We have now calculated the Fermi velocity and density of states near the Fermi level for 6 crystals of space group P4mm, using LDA in SIESTA, and the results are collected in the table. All geometries come from an earlier relaxation with r2SCAN. We did not calculate the mean atomic mass. It is simply worked out from the formula.

```
crystal   mean Fermi velocity (×10⁵ m/s)  DOS within 0.2 eV of the Fermi level (states/eV per atom)  mean atomic mass (u)
IrRuSiGe                           4.987                                                       0.47                  98.5
Ta2CuRu                            3.933                                                       0.49                 131.6
TiTaAlW                            2.799                                                       0.58                 109.9
TiAlWMo                            2.834                                                       0.59                  88.7
VIrRuGe                            3.736                                                       0.86                 104.2
Ti2CuRu                            2.681                                                       0.96                  65.1
```

IrRuSiGe comes out on top for Fermi velocity with 4.987 ×10⁵ m/s, while Ti2CuRu sits at the bottom with 2.681 ×10⁵ m/s. As a rough rule here, the higher the density of states near the Fermi level, the lower the Fermi velocity. Compare VIrRuGe with TiTaAlW. The density of states near the Fermi level is higher for VIrRuGe (0.86 states/eV per atom against 0.58 states/eV per atom), but the Fermi velocity of VIrRuGe is higher (3.736 ×10⁵ m/s against 2.799 ×10⁵ m/s). For the 3 crystals that contain titanium, the Fermi velocity comes to 2.771 ×10⁵ m/s on average, against 4.219 ×10⁵ m/s for the remaining ones.